Calculated values (PBEsol, the unnamed code) of the effective electron mass and volume per atom for 11 crystals that contain oxygen follow.

| crystal | structure | electron mass (mₑ) | volume per atom (Å³) |
|---|---|---|---|
| LuGaO3 | C2/m | 0.34 | 12.9 |
| CuCNO | Cm | 1.43 | 13.5 |
| BaSrZr2O6 | Pmm2 | 0.57 | 14.4 |
| ZrTi2Pb3O9 | Cmmm | 0.69 | 12.8 |
| LaLuGa2O6 | I-42m | 0.51 | 11.1 |
| LuCuO2 | R-3m | 0.65 | 14.3 |
| Bi2SeCl2O | P-4m2 | 0.28 | 22.5 |
| Y3InO6 | Pc | 0.44 | 13.4 |
| Li3Al2GaO6 | C2/m | 0.51 | 8.3 |
| LiBiO3 | R-3 | 0.36 | 12.5 |
| CdSn5O6 | Cm | 0.27 | 16.7 |

Volume per atom ranges from 8.3 Å³ for Li3Al2GaO6 to 22.5 Å³ for Bi2SeCl2O. Knowing the volume per atom of a crystal in this table says little about its effective electron mass.